Using Quantum ESPRESSO 7.5 at the PBEsol level, the surface energy, work function and density of states near the Fermi level were worked out for 7 films with (100) faces, as the table shows.

| crystal | crystal structure | film | surface energy (J/m²) | work function (eV) | DOS within 0.2 eV of the Fermi level (states/eV per atom) |
|---|---|---|---|---|---|
| NbWMo(100) | Fmm2 | 6.3 Å | 3.76 | 4.0 | 1.4 |
| FeNi(100) | P4/nmm | 4.9 Å | 2.85 | 4.4 | 1.4 |
| Ru2SiC(100) | P2_1 | 13.2 Å | 2.16 | 4.5 | 0.5 |
| TiIrO4(100) | Cmmm | 6.4 Å | 1.27 | 5.7 | 0.5 |
| RhTe2(100) | Pnnm | 5.4 Å | 1.12 | 4.7 | 0.8 |
| CuAg2Sn(100) | Pmn2_1 | 4.6 Å | 0.85 | 4.5 | 0.5 |
| InAg2IN2(100) | I-4m2 | 4.3 Å | 0.63 | 4.8 | 0.7 |

Crystals with a higher surface energy mostly had a smaller work function. A counterexample came from TiIrO4(100) and CuAg2Sn(100): with 1.27 J/m² the surface energy of TiIrO4(100) was higher than the 0.85 J/m² of CuAg2Sn(100), but its work function of 5.7 eV was larger than 4.5 eV. The work function ranged from 4.0 eV for NbWMo(100) to 5.7 eV for TiIrO4(100).